This table collects calculated minimum direct gaps for 17 crystals that contain sulfur. The calculations were carried out in CP2K with PBE. Before these calculations, the structures were relaxed using a different method, PBEsol. The mean atomic mass in the table is not a calculated result, as it follows directly from the chemical formula.

<table>
<tr><th>crystal</th><th>structure</th><th>mean atomic mass (u)</th><th>minimum direct gap (eV)</th></tr>
<tr><td>Mg5Cd3S8</td><td>P222</td><td>44.70</td><td>2.418</td></tr>
<tr><td>CuBS2</td><td>I-42d</td><td>34.62</td><td>1.697</td></tr>
<tr><td>Mg4TeSeS2</td><td>P3m1</td><td>45.99</td><td>1.422</td></tr>
<tr><td>Y2GeS4</td><td>I-4m2</td><td>54.10</td><td>1.374</td></tr>
<tr><td>CdZnS2</td><td>P3m1</td><td>60.48</td><td>1.356</td></tr>
<tr><td>SnS2</td><td>Fd-3m</td><td>60.94</td><td>1.260</td></tr>
<tr><td>AgBiS2</td><td>R-3m</td><td>95.24</td><td>1.175</td></tr>
<tr><td>ZrS2</td><td>Pca2_1</td><td>51.78</td><td>1.143</td></tr>
<tr><td>ZrS2</td><td>P2_1/c</td><td>51.78</td><td>0.920</td></tr>
<tr><td>KFeS2</td><td>C2/c</td><td>39.77</td><td>0.829</td></tr>
<tr><td>CrCuSO</td><td>Pm</td><td>40.90</td><td>0.735</td></tr>
<tr><td>ZnCd2SeS2</td><td>P3m1</td><td>72.22</td><td>0.711</td></tr>
<tr><td>FeSbS</td><td>P2_1/c</td><td>69.89</td><td>0.707</td></tr>
<tr><td>Mg3HgTe3S</td><td>P3m1</td><td>86.05</td><td>0.505</td></tr>
<tr><td>Cd6TeSe2S3</td><td>Cm</td><td>88.02</td><td>0.431</td></tr>
<tr><td>Pb5TeSe2S2</td><td>R-3m</td><td>138.57</td><td>0.384</td></tr>
<tr><td>ZnCd2Te2S</td><td>P3m1</td><td>96.24</td><td>0.348</td></tr>
</table>

The minimum direct gap ranges from 0.348 eV for ZnCd2Te2S up to 2.418 eV for Mg5Cd3S8. In most cases a larger minimum direct gap goes with a lower mean atomic mass. Y2GeS4 goes against this. Its minimum direct gap is larger than that of KFeS2 (1.374 eV against 0.829 eV), yet its mean atomic mass is higher (54.10 u against 39.77 u). For the 5 crystals that contain tellurium, the average minimum direct gap comes to 0.618 eV, against 1.194 eV for the remaining crystals.